### Calculated net spin moment per atom, formation energy and density of crystals that contain manganese

The table below holds the net spin moment per atom, formation energy and density for 14 crystals that contain manganese. All values are computed with PBEsol in VASP.

| crystal | structure | net moment per atom (μB) | formation energy (eV/atom) | density (g/cm³) |
|---|---|---|---|---|
| CaMn2O4 | I4_1/a | 1.1 | -2.110 | 4.41 |
| MnIn2F4 | I4/mmm | 0.7 | -1.834 | 5.08 |
| CsLiMn3O6 | C2 | 0.3 | -1.696 | 4.72 |
| MgMnCdO3 | P3m1 | 0.8 | -1.624 | 4.84 |
| MnHO2 | Cmcm | 1.0 | -1.439 | 4.22 |
| Mn3InAuO8 | Cm | 0.7 | -1.430 | 7.00 |
| VMn2Si | Heusler | 0.2 | -0.598 | 7.14 |
| Mn3Ga2Co3N2 | Pmmm | 0.2 | -0.351 | 8.31 |
| Mn3Ni2Pt | Cmmm | 2.1 | -0.038 | 10.32 |
| Mn2FeTe3 | R-3c | 1.3 | 0.009 | 8.00 |
| MnFe4 | Fmmm | 1.9 | 0.029 | 8.58 |
| MnNi3 | P4/mmm | 0.7 | 0.040 | 8.87 |
| Mn3CdGe2 | P6/mmm | 1.1 | 0.071 | 7.41 |
| MnCu5 | Cmmm | 0.6 | 0.086 | 8.80 |

I find the highest density for Mn3Ni2Pt (10.32 g/cm³) and the lowest density for MnHO2 (4.22 g/cm³). As a rule, the density is higher where the formation energy is higher, though not in every case. Mn3CdGe2 has a higher formation energy than Mn3Ni2Pt (0.071 eV/atom against -0.038 eV/atom), yet its density is lower (7.41 g/cm³ against 10.32 g/cm³). For the 5 crystals that contain oxygen, the density averages 5.04 g/cm³, against 8.06 g/cm³ for the remaining ones.